For 6 crystals that contain arsenic, the table gives the mean nearest-neighbour distance and density as calculated in GPAW at the PBE level. The column for mean atomic mass comes from the formula, not from the calculations.

| crystal | mean nearest-neighbour distance (Å) | mean atomic mass (u) | density (g/cm³) |
|---|---|---|---|
| NaSr2AsCl2 (P-6m2) | 3.05 | 57 | 3.127 |
| Na3Sc3Ag6As4P2 (P321) | 2.69 | 67 | 5.711 |
| KAs4IO6 (P6/mmm) | 2.11 | 47 | 3.894 |
| Sc2AsPO8 (I-4m2) | 1.73 | 27 | 3.919 |
| Cu6AsPS8 (Pm) | 2.23 | 46 | 4.215 |
| NbGeAsO6 (P312) | 1.95 | 37 | 4.940 |

- The mean nearest-neighbour distance is largest for NaSr2AsCl2, at 3.05 Å, and smallest for Sc2AsPO8, at 1.73 Å.
- There is a tendency for the mean nearest-neighbour distance to be larger when the mean atomic mass is higher.
- Na3Sc3Ag6As4P2 and NaSr2AsCl2 run counter to this tendency. The mean atomic mass of Na3Sc3Ag6As4P2 (67 u) exceeds that of NaSr2AsCl2 (57 u), whereas the mean nearest-neighbour distance of Na3Sc3Ag6As4P2 (2.69 Å) is smaller than that of NaSr2AsCl2 (3.05 Å).